The Young's modulus and elastic constant C11 of 9 crystals of space group P3m1 have been calculated with MACE-MPA-0, using MACE. The results are collected in the following table.

<table>
<tr><th>crystal</th><th>Young's modulus (GPa)</th><th>C11 (GPa)</th></tr>
<tr><td>AlBN2</td><td>321.1</td><td>402.19</td></tr>
<tr><td>TiTa2SiC4</td><td>164.1</td><td>268.10</td></tr>
<tr><td>CoCuAg</td><td>116.6</td><td>217.90</td></tr>
<tr><td>Al2CoAg</td><td>99.4</td><td>159.70</td></tr>
<tr><td>Si8Ge3Sn</td><td>104.2</td><td>129.35</td></tr>
<tr><td>Li3Ag3AsP</td><td>48.1</td><td>92.89</td></tr>
<tr><td>Mg2SeS</td><td>45.3</td><td>74.78</td></tr>
<tr><td>Ge2SnTeSe2</td><td>34.6</td><td>68.60</td></tr>
<tr><td>MgSiAs2</td><td>33.4</td><td>51.86</td></tr>
</table>

Crystals with a higher Young's modulus tend to have a higher elastic constant C11 as well. This tendency is not followed by Si8Ge3Sn and Al2CoAg. Although Si8Ge3Sn has the higher Young's modulus (104.2 GPa, compared with 99.4 GPa for Al2CoAg), its elastic constant C11 of 129.35 GPa is lower than the 159.70 GPa of Al2CoAg. For AlBN2 an elastic constant C11 of 402.19 GPa was obtained, the highest in the set, and for MgSiAs2 one of 51.86 GPa, the lowest.